Calculated electron affinity, ionisation energy and minimum direct gap of films that contain oxygen

This page collects calculated electron affinity, ionisation energy and minimum direct gap for 10 films that contain oxygen. The calculations used PBE as implemented in SIESTA 5.4.2. Structure relaxation was done earlier, with PBEsol.

| crystal | crystal structure | film | electron affinity (eV) | ionisation energy (eV) | minimum direct gap (eV) |
|---|---|---|---|---|---|
| GaInO3(10-10) | P6_3/mmc | 11.5 Å | 4.83 | 5.903 | 1.190 |
| CdSnO3(0001) | R-3 | 20.0 Å | 4.94 | 6.283 | 1.372 |
| ScGaHgO4(11-20) | R3m | 8.3 Å | 4.09 | 5.737 | 1.728 |
| NbVO5(010) | Cm | 9.2 Å | 4.82 | 6.424 | 1.753 |
| SrLaGaO4(100) | I4mm | 5.8 Å | 1.80 | 4.056 | 2.304 |
| Na2PbO2(010) | P2_12_12_1 | 13.5 Å | 1.42 | 3.660 | 2.330 |
| HfTiO4(001) | P2_1 | 10.2 Å | 1.14 | 3.928 | 2.785 |
| SiGeO4(110) | I4_1md | 6.5 Å | 5.54 | 8.410 | 2.865 |
| AlGaO3(0001) | R-3 | 17.7 Å | 2.77 | 6.625 | 3.854 |
| La2O3(0001) | P-3m1 | 12.1 Å | 1.30 | 5.367 | 4.138 |

Across the table the electron affinity ranges from 1.14 eV for HfTiO4(001) to 5.54 eV for SiGeO4(110). The ionisation energy and the electron affinity tend to rise together: where the ionisation energy is higher, the electron affinity is usually larger. The tendency does not hold for AlGaO3(0001) and GaInO3(10-10). With an ionisation energy of 6.625 eV against 5.903 eV, AlGaO3(0001) still has an electron affinity of 2.77 eV, which is smaller than the 4.83 eV of GaInO3(10-10).